**Table of formation energy, mean nearest-neighbour distance and net spin moment per atom for crystals that contain germanium**

The table lists formation energy, mean nearest-neighbour distance and net spin moment per atom for 8 crystals that contain germanium, calculated with r2SCAN in VASP 6.6.1. Mean atomic masses come directly from the formulas, not from the calculations.

\begin{tabular}{lrrrr}
\hline
crystal & formation energy (eV/atom) & mean atomic mass (u) & mean nearest-neighbour distance (Å) & net moment per atom (μB) \\
\hline
CrGeO3 (R-3) & -1.79 & 34.52 & 1.84 & 0.0 \\
CrGe2SeS2 (Immm) & -0.33 & 56.72 & 2.63 & 0.7 \\
VCo6Ge6 (P6/mmm) & -0.09 & 64.64 & 2.43 & 0.6 \\
V3Ge4Sn (P-43m) & 0.68 & 70.26 & 2.48 & 0.4 \\
CoCu2GeSe4 (I-42m) & -0.32 & 71.82 & 2.39 & 0.4 \\
MgMn6GeSn5 (P6mm) & -0.04 & 78.47 & 2.77 & 1.5 \\
MnGeSb2TeSe4 (Cm) & -0.30 & 90.51 & 2.63 & 0.6 \\
GdRu2Ge2 (I4/mmm) & -0.69 & 100.93 & 2.59 & 1.4 \\
\hline
\end{tabular}

Values of net spin moment per atom run from 0.0 μB (CrGeO3) up to 1.5 μB (MgMn6GeSn5). A larger net spin moment per atom mostly goes with a larger mean nearest-neighbour distance. One case against the tendency is GdRu2Ge2 versus MnGeSb2TeSe4: net spin moment per atom 1.4 μB against 0.6 μB, but mean nearest-neighbour distance 2.59 Å against 2.63 Å, so the mean nearest-neighbour distance of GdRu2Ge2 is smaller.

These calculations say nothing about whether all of the crystals can be made. Some are known only on paper.